Crystals of space group P-4m2: elastic constant C12, elastic constant C11 and isotopically pure lattice thermal conductivity at 300 K from calculations

Let's start with the table. It holds the elastic constant C12, elastic constant C11 and isotopically pure lattice thermal conductivity at 300 K of 8 crystals of space group P-4m2, all computed with PET-MAD-S 1.6 in UPET 0.3.1.

| crystal | C12 (GPa) | C11 (GPa) | lattice thermal conductivity at 300 K, single isotopes (W/(m K)) |
|---|---|---|---|
| MgHgSe2 | 28.78 | 72 | 2 |
| MgCdSe2 | 27.50 | 75 | 9 |
| CdZnS2 | 36.03 | 103 | 14 |
| AlInAs2 | 28.32 | 111 | 26 |
| YGaN2 | 70.63 | 236 | 31 |
| AlInP2 | 30.98 | 130 | 34 |
| ScAlN2 | 60.37 | 297 | 90 |
| AlBAs2 | 24.11 | 173 | 97 |

Roughly speaking, the crystals that have the higher isotopically pure lattice thermal conductivity at 300 K are also the ones with the higher elastic constant C11, though there are exceptions. AlInP2 and YGaN2 go against the trend. AlInP2 has the higher isotopically pure lattice thermal conductivity at 300 K of the two (34 W/(m K) versus 31 W/(m K)), but its elastic constant C11 of 130 GPa is lower than the 236 GPa we get for YGaN2.